# Crystals of two elements: formation energy and Fermi velocity

Shown below are 19 crystals of two elements with their formation energy and Fermi velocity. All values were calculated with PBE+D3(BJ) using VASP.

| crystal | structure | formation energy (eV/atom) | mean Fermi velocity (×10⁵ m/s) |
|---|---|---|---|
| GeC | rock salt | 1.14 | 6.9 |
| BiP | zinc blende | 0.44 | 5.4 |
| BiI | zinc blende | 0.43 | 3.5 |
| PdP2 | I4/mmm | 0.14 | 5.4 |
| NaZn2 | P6/mmm | 0.05 | 10.1 |
| Al3Ag | P-3m1 | 0.00 | 10.7 |
| AgAu3 | P-3m1 | −0.03 | 12.7 |
| WP2 | I4/mmm | −0.14 | 6.8 |
| GeSe2 | CdI2 type | −0.15 | 3.3 |
| BiSe | NiAs type | −0.18 | 8.1 |
| PtTe | NiAs type | −0.20 | 6.4 |
| InTe | NiAs type | −0.28 | 8.3 |
| LaZn | CsCl type | −0.30 | 4.3 |
| Mo2N | R-3m | −0.33 | 4.1 |
| NiS | P4/nmm | −0.36 | 3.4 |
| MoN | NiAs type | −0.53 | 6.9 |
| LuTe | rock salt | −1.14 | 8.4 |
| LuTe | NiAs type | −1.19 | 4.0 |
| LaTe | rock salt | −1.61 | 6.2 |

Of the crystals in the table, GeC has the highest formation energy at 1.14 eV/atom, and LaTe has the lowest, at −1.61 eV/atom. Knowing the Fermi velocity of a crystal in this table says little about its formation energy. The 5 crystals that contain tellurium have a mean formation energy of −0.88 eV/atom, compared with 0.01 eV/atom for the others. The Fermi velocity does not settle the formation energy, as GeC and WP2 show. Their Fermi velocity is close (6.9 ×10⁵ m/s against 6.8 ×10⁵ m/s), while their formation energy is 1.14 eV/atom against −0.14 eV/atom.